Calculated density, band gap and volume per atom of crystals of three elements

Calculated values of density, band gap and volume per atom follow for 9 crystals of three elements. Method: PBEsol. Program: GPAW 26.7.0. Mean atomic mass is taken from the formula rather than calculated.

```
crystal	density (g/cm³)	band gap (eV)	mean atomic mass (u)	volume per atom (Å³)
BaBeS2 (P3m1)	3.48	1.158	53	25.12
NaAgCl2 (P3m1)	3.98	1.829	50	21.06
LiGaSe2 (Ima2)	4.24	0.235	59	22.97
Si2Ge5C (P3m1)	4.61	0.000	54	19.41
CsTiF3 (cubic perovskite)	5.07	0.000	48	15.57
BaSnTe2 (R-3m)	5.80	1.194	128	36.60
Co2TeO (P3m1)	7.38	0.000	65	14.71
AgAuS (Cmcm)	9.31	0.364	112	20.03
In8Cu5Au3 (P-3m1)	9.68	0.000	114	19.58
```

The band gap and the volume per atom broadly rise together in this table. NaAgCl2 goes against this. Its band gap is larger than that of BaBeS2 (1.829 eV against 1.158 eV), yet its volume per atom is smaller (21.06 Å³ against 25.12 Å³).